Listed: 11 crystals that contain titanium, with their formation energy, density of states near the Fermi level and phonon-limited resistivity at 300 K from r2SCAN calculations in the unnamed code.

| crystal | structure | formation energy (eV/atom) | DOS within 0.2 eV of the Fermi level (states/eV per atom) | resistivity from phonons at 300 K (μΩ cm) |
|---|---|---|---|---|
| TiW2 | CdI2 type | −0.066 | 1.0 | 16 |
| Ti2GaN | P6_3/mmc | −1.335 | 0.4 | 22 |
| Ti2VGe6 | C222 | −0.304 | 0.4 | 23 |
| HfTiSi | P-62m | −0.804 | 0.5 | 28 |
| Ti3Ru | Cmcm | −0.397 | 0.9 | 36 |
| Ti6Si2Ge | P-62m | −0.695 | 0.6 | 41 |
| TiAlNi2 | Heusler | −0.641 | 0.8 | 46 |
| Ti4CN2 | I-4m2 | −1.473 | 0.7 | 47 |
| Ti3MoN4 | P-6m2 | −1.405 | 0.6 | 49 |
| Li2TiAl | Heusler | 0.086 | 0.5 | 54 |
| TiAl2W5 | P-4m2 | −0.140 | 0.4 | 77 |

The phonon-limited resistivity at 300 K is highest for TiAl2W5 (77 μΩ cm) and lowest for TiW2 (16 μΩ cm). There is no clear relation between the phonon-limited resistivity at 300 K and the density of states near the Fermi level of these crystals. For the 3 crystals that contain aluminium, the phonon-limited resistivity at 300 K averages 59 μΩ cm. For the remaining crystals it averages 33 μΩ cm.